Calculations with CHGNet 0.3.0 in the chgnet package gave the lattice parameter a and density shown here for 9 crystals with the cubic perovskite structure. The mean atomic mass is not a calculated result. It follows from the chemical formula.

```
crystal,a (Å),density (g/cm³),mean atomic mass (u)
CsPbBr3,6.03,4.397,115.96
BaRuO3,4.06,7.106,57.28
BaMoO3,4.16,6.511,56.26
CaHfO3,4.10,6.413,53.31
NaTaO3,3.98,6.623,50.39
CsMnF3,4.38,4.849,48.97
SrRuO3,3.98,6.218,47.34
CaRuO3,3.93,5.164,37.83
MgNbO3,4.03,4.188,33.04
```

Of all entries, CsPbBr3 has the largest lattice parameter a, 6.03 Å, and CaRuO3 the smallest lattice parameter a, 3.93 Å. The table shows a tendency for the mean atomic mass to be higher in crystals whose lattice parameter a is larger.

An exception is CsMnF3: its lattice parameter a is larger than that of BaRuO3 (4.38 Å against 4.06 Å), but its mean atomic mass is lower (48.97 u against 57.28 u). The values CaRuO3 3.93 Å, SrRuO3 3.98 Å, BaRuO3 4.06 Å show a rise in lattice parameter a with each step down the group.